This table covers 6 crystals that contain sulfur. Listed are band gap, effective electron mass, effective hole mass and mean nearest-neighbour distance, calculated at the PBEsol level with GPAW 26.7.0.

| crystal | structure | band gap (eV) | electron mass (mₑ) | hole mass (mₑ) | mean nearest-neighbour distance (Å) |
|---|---|---|---|---|---|
| AlCuS2 | R-3m | 1.34 | 0.377 | 0.7 | 2.1981 |
| YCuS2 | R-3m | 1.68 | 0.635 | 0.6 | 2.2637 |
| TaAgS3 | R3c | 0.51 | 0.409 | 1.0 | 2.3551 |
| CaCu2S2 | P-3m1 | 1.15 | 0.181 | 0.4 | 2.4357 |
| CdHgS2 | Pmc2_1 | 0.30 | 0.044 | 0.1 | 2.5267 |
| CsPt2S3 | R-3m | 1.25 | 0.503 | 1.3 | 2.5383 |

At the top of the band gap range is YCuS2 with 1.68 eV. At the bottom is CdHgS2 with 0.30 eV. Band gap and effective electron mass tend to rise together: where band gap is larger, effective electron mass is usually larger.

The tendency does not hold for AlCuS2 and TaAgS3. With band gap values of 1.34 eV and 0.51 eV, the effective electron mass of AlCuS2 is smaller: 0.377 mₑ against 0.409 mₑ. Mean band gap is 1.39 eV for the 3 crystals that contain copper and 0.69 eV for the rest.